Calculated mean nearest-neighbour distance and density of states near the Fermi level of crystals of three elements

In the table that follows, 15 crystals of three elements are listed together with their mean nearest-neighbour distance and density of states near the Fermi level, as calculated with PBE+D3(BJ) in CP2K.

| crystal | structure | mean nearest-neighbour distance (Å) | DOS within 0.2 eV of the Fermi level (states/eV per atom) |
|---|---|---|---|
| GaAlSb2 | R-3m | 2.849 | 0.552 |
| InCu2Ag | Pm | 2.660 | 0.325 |
| AgAu2Bi | P-6m2 | 2.780 | 0.421 |
| Ca2ZnBi2 | Ibam | 2.936 | 0.109 |
| Ca3SiGe5 | R3 | 2.671 | 0.127 |
| Ba3Ca2Bi3 | P-4m2 | 3.493 | 0.628 |
| ZnInAs | half-Heusler | 2.841 | 0.324 |
| AlPN2 | P-4m2 | 1.910 | 0.213 |
| CaCdSn | P-62m | 3.036 | 0.143 |
| Cu2AgSn | Pm | 2.679 | 0.265 |
| Hg2AsI | P3m1 | 2.822 | 0.314 |
| CuAgN | P6_3/mmc | 2.196 | 0.633 |
| HgBiO2 | R-3m | 2.306 | 0.575 |
| HgBiO2 | P2_1/m | 2.225 | 0.095 |
| AgAu2Bi | F-43m | 2.970 | 0.393 |

The mean nearest-neighbour distance and the density of states near the Fermi level do not appear to be related in any clear way for the crystals listed here. At one end of the range lies Ba3Ca2Bi3, with a mean nearest-neighbour distance of 3.493 Å, and at the other end lies AlPN2, with a mean nearest-neighbour distance of 1.910 Å.